Table of densities of states near the Fermi level for crystals that contain ruthenium

We calculated the densities of states near the Fermi level of 6 crystals that contain ruthenium. The method was HSE06, and the program was VASP. The atomic positions and cells had been relaxed with PBEsol before these runs. The calculations do not give the mean atomic mass. We obtain it from the formula.

| crystal | structure | DOS within 0.2 eV of the Fermi level (states/eV per atom) | mean atomic mass (u) |
|---|---|---|---|
| TiAlRu6 | Pmm2 | 0.534 | 85.16 |
| MnRu3Ge4 | R3 | 0.180 | 81.08 |
| AgRu | CsCl type | 0.778 | 104.47 |
| AgRu | R-3m | 0.894 | 104.47 |
| Ru3WGe4 | R3 | 0.340 | 97.20 |
| Ru3MoGe4 | R3 | 0.393 | 86.21 |

The density of states near the Fermi level ranges from 0.180 states/eV per atom for MnRu3Ge4 to 0.894 states/eV per atom for AgRu (R-3m). The table shows a trend. When the mean atomic mass is higher, the density of states near the Fermi level is mostly higher too. TiAlRu6 and Ru3WGe4 are a counterexample. With 97.20 u against 85.16 u, Ru3WGe4 has the higher mean atomic mass. But its density of states near the Fermi level is lower: 0.340 states/eV per atom, against 0.534 states/eV per atom for TiAlRu6. Of the crystals here, 3 contain germanium. For them the mean density of states near the Fermi level is 0.304 states/eV per atom, against 0.735 states/eV per atom for the others.